# Films that contain nitrogen: mean nearest-neighbour distance and surface energy

Using MACE with MACE-MPA-0, we calculated the mean nearest-neighbour distance and surface energy for 10 films that contain nitrogen. The table shows what came out.

| crystal | crystal structure | film | mean nearest-neighbour distance (Å) | surface energy (J/m²) |
|---|---|---|---|---|
| InN(110) | rock salt | 8.2 Å | 2.287 | 1.49 |
| HfN(10-10) | NiAs type | 5.4 Å | 2.182 | 1.77 |
| Li5NCl2(11-20) | R-3m | 9.0 Å | 2.144 | 0.51 |
| HfNbCN(11-20) | R3m | 7.9 Å | 2.140 | 2.54 |
| WN(11-20) | WC type | 7.2 Å | 2.090 | 2.19 |
| WMoN(11-20) | R3m | 7.2 Å | 2.075 | 2.26 |
| Ti3CN2(001) | Immm | 9.0 Å | 2.062 | 2.72 |
| VBiN2F2(010) | Cmmm | 15.1 Å | 1.991 | 0.11 |
| Ti2N2O(010) | Cmc2_1 | 6.1 Å | 1.827 | 1.23 |
| B2PN(11-20) | R3m | 4.4 Å | 1.613 | 0.90 |

The mean nearest-neighbour distance does not follow the surface energy in any obvious direction for this set. The surface energy spans from 0.11 J/m² for VBiN2F2(010) to 2.72 J/m² for Ti3CN2(001).